**Computed surface energy, mean nearest-neighbour distance and density of states near the Fermi level of selected films with (100) faces**

Table contents: surface energy, mean nearest-neighbour distance and density of states near the Fermi level of 7 films with (100) faces, from r2SCAN calculations performed with VASP 6.6.1.

| crystal | crystal structure | film | surface energy (J/m²) | mean nearest-neighbour distance (Å) | DOS within 0.2 eV of the Fermi level (states/eV per atom) |
|---|---|---|---|---|---|
| NiPdSi2(100) | P2_1 | 4.5 Å | 0.8 | 2.380 | 0.38 |
| NiCu6(100) | C2/m | 12.4 Å | 1.7 | 2.469 | 0.41 |
| Ti3Al2Ga(100) | C2/m | 4.2 Å | 2.3 | 2.761 | 1.58 |
| PtRu(100) | Pmn2_1 | 6.8 Å | 2.6 | 2.567 | 1.38 |
| Al6CuRu2(100) | C2/m | 8.4 Å | 1.7 | 2.552 | 0.33 |
| Ti2SiGe(100) | Pmn2_1 | 5.5 Å | 1.7 | 2.488 | 0.45 |
| LuCoCuP2(100) | I-4m2 | 7.5 Å | 1.6 | 2.324 | 0.47 |

The data show a general trend of surface energy rising with mean nearest-neighbour distance. NiPdSi2(100) deviates from this trend: its mean nearest-neighbour distance (2.380 Å) exceeds that of LuCoCuP2(100) (2.324 Å), yet its surface energy (0.8 J/m²) is lower than that of LuCoCuP2(100) (1.6 J/m²).